The unnamed code was used with PBEsol for all entries. The table holds electron mean free path at 300 K, formation energy and Drude plasma energy. It covers 8 crystals that contain platinum.

| crystal | electron mean free path at 300 K (nm) | formation energy (eV/atom) | Drude plasma energy (eV) |
|---|---|---|---|
| CoPtO2 (R-3m) | 56.16 | -0.91 | 4.65 |
| In2Pt (I4/mcm) | 10.10 | -0.41 | 6.55 |
| PtIrW2 (Pmm2) | 9.48 | -0.31 | 5.41 |
| PtRhRu2 (I4/mmm) | 5.56 | 0.05 | 8.89 |
| AlCuPt2 (P4/mmm) | 19.60 | -0.71 | 4.10 |
| Cu2PtRh (P4mm) | 6.30 | -0.01 | 5.50 |
| Ga3Pt2 (P-3m1) | 11.61 | -0.61 | 5.18 |
| Al3PtRhRu (P4mm) | 37.66 | -0.95 | 4.31 |

The top value of the Drude plasma energy belongs to PtRhRu2: 8.89 eV. The bottom value belongs to AlCuPt2: 4.10 eV. The formation energy tends to follow the Drude plasma energy. Crystals whose Drude plasma energy is higher mostly have a formation energy that is higher. Not every pair fits. CoPtO2 has the higher Drude plasma energy, 4.65 eV compared with 4.10 eV for AlCuPt2. Its formation energy, -0.91 eV/atom, is lower than the -0.71 eV/atom of AlCuPt2.